### Crystals of space group R3m that contain oxygen: computed mean nearest-neighbour distance, density and minimum direct gap

Below are the mean nearest-neighbour distance, density and minimum direct gap of 13 crystals of space group R3m that contain oxygen. These were computed, not measured. We used PBEsol as run in VASP 6.6.1. The mean atomic mass in the table followed directly from each formula.

```
crystal     mean atomic mass (u)  mean nearest-neighbour distance (Å)  density (g/cm³)  minimum direct gap (eV)
Cs3Rb5O4                    74.2                                 2.75              3.8                     0.57
CuSbSeO                     70.1                                 2.25              6.4                     1.04
ZrHfPb2O6                   78.0                                 2.11              9.1                     2.97
CaSnO3                      41.4                                 2.08              5.2                     2.40
ZrHf2SiO8                   50.4                                 2.04              8.4                     2.40
SrCaTi2O6                   31.9                                 2.01              4.5                     2.14
Zn3In2O6                    47.4                                 2.00              6.2                     0.55
CaTi2PbO6                   43.9                                 1.99              6.1                     2.43
Mg2Zn2CdO5                  37.2                                 1.98              4.9                     0.59
CdAl2O4                     32.9                                 1.91              5.0                     2.54
LiAlO2                      16.5                                 1.77              2.7                     2.00
CuCNO                       26.4                                 1.35              3.7                     2.04
ScH3C3O6                    13.8                                 1.27              2.7                     3.43
```

- A higher mean atomic mass generally went with a higher density. This was a tendency, not a strict rule.
- The tendency failed for Cs3Rb5O4 and CaSnO3. Cs3Rb5O4 had a higher mean atomic mass (74.2 u against 41.4 u). But its density of 3.8 g/cm³ was lower than the 5.2 g/cm³ of CaSnO3.
- The atoms of Cs3Rb5O4 were heavier, yet Cs3Rb5O4 was the less dense crystal. Its atoms took up more room: 32.4 Å³ per atom against 13.3 Å³ for CaSnO3. Density is mean atomic mass over volume per atom. The extra room more than made up for the mass.